**Formation energy, elastic constant C13 and transverse speed of sound for a set of crystals that contain magnesium**

We calculated formation energy, elastic constant C13 and transverse speed of sound for 8 crystals that contain magnesium. The method was MACE-MPA-0, and the program was MACE.

<table>
<tr><th>crystal</th><th>structure</th><th>formation energy (eV/atom)</th><th>C13 (GPa)</th><th>transverse speed of sound (km/s)</th></tr>
<tr><td>Mg2ZnCdO4</td><td>P4/mmm</td><td>-1.96</td><td>107.97</td><td>3.545</td></tr>
<tr><td>MgZrN2</td><td>P3m1</td><td>-1.31</td><td>66.49</td><td>3.791</td></tr>
<tr><td>Mg4SiGeSn2O12</td><td>R3</td><td>-2.33</td><td>109.34</td><td>4.515</td></tr>
<tr><td>Mg3CdSiSnO8</td><td>R3m</td><td>-2.34</td><td>100.99</td><td>3.632</td></tr>
<tr><td>MgZn4CdO6</td><td>P3m1</td><td>-1.68</td><td>86.89</td><td>2.546</td></tr>
<tr><td>Mg4Te3Se</td><td>P-4m2</td><td>-0.98</td><td>33.26</td><td>1.934</td></tr>
<tr><td>LuMgNO</td><td>P4/mmm</td><td>-2.30</td><td>111.17</td><td>4.180</td></tr>
<tr><td>Mg6ZnS7</td><td>R-3m</td><td>-1.29</td><td>37.11</td><td>3.848</td></tr>
</table>

- For the elastic constant C13, Mg4Te3Se marks the low end of the table and LuMgNO the high end.
- As a tendency, a higher formation energy goes with a lower elastic constant C13.
- LuMgNO and Mg3CdSiSnO8 go against the tendency. The formation energy is higher for LuMgNO, at -2.30 eV/atom against -2.34 eV/atom. Its elastic constant C13 is still higher, at 111.17 GPa against 100.99 GPa.
- The mean elastic constant C13 is 103.27 GPa among the 5 crystals that contain oxygen. It is 45.62 GPa among the others.